**Minimum direct gap and effective hole mass across crystals that contain cadmium**

This covers 11 crystals that contain cadmium. The minimum direct gap and effective hole mass in the table were all obtained from r2SCAN calculations in VASP 6.6.1.

| crystal | minimum direct gap (eV) | hole mass (mₑ) |
|---|---|---|
| ZnCdHgSe3 (Cm) | 0.556 | 0.15 |
| Cd4TeSeS2 (Pm) | 0.710 | 0.29 |
| Cd4TeSe2S (Cm) | 0.886 | 0.28 |
| Zn2Cd3Se5 (R3m) | 1.115 | 0.29 |
| Zn2Cd4Te5Se (Pmm2) | 1.139 | 0.22 |
| MgCd2Se2S (P3m1) | 1.349 | 0.58 |
| Be2Cd3Te5 (R3m) | 1.542 | 0.30 |
| Mg3Zn2CdTe6 (P3m1) | 1.631 | 0.40 |
| CdPbTe2 (R3m) | 1.665 | 0.49 |
| MgZnCd4S6 (P3m1) | 1.884 | 0.53 |
| Mg3CdTe4 (P-43m) | 2.397 | 0.40 |

- Going up in effective hole mass, the minimum direct gap mostly goes up as well: a larger effective hole mass tends to come with a larger minimum direct gap.
- MgCd2Se2S doesn't fit that tendency. Its effective hole mass is larger than that of Mg3CdTe4 (0.58 mₑ against 0.40 mₑ), yet its minimum direct gap is smaller (1.349 eV against 2.397 eV).
- The same thing happens with Cd4TeSeS2 and Zn2Cd4Te5Se. The effective hole mass of Cd4TeSeS2 is larger than that of Zn2Cd4Te5Se (0.29 mₑ vs. 0.22 mₑ), yet its minimum direct gap is smaller (0.710 eV vs. 1.139 eV).
- MgCd2Se2S has the largest effective hole mass in the table (0.58 mₑ), and ZnCdHgSe3 has the smallest effective hole mass (0.15 mₑ).
- Split the table by whether the crystals contain magnesium: the 4 that do average 0.48 mₑ in effective hole mass, the others 0.29 mₑ.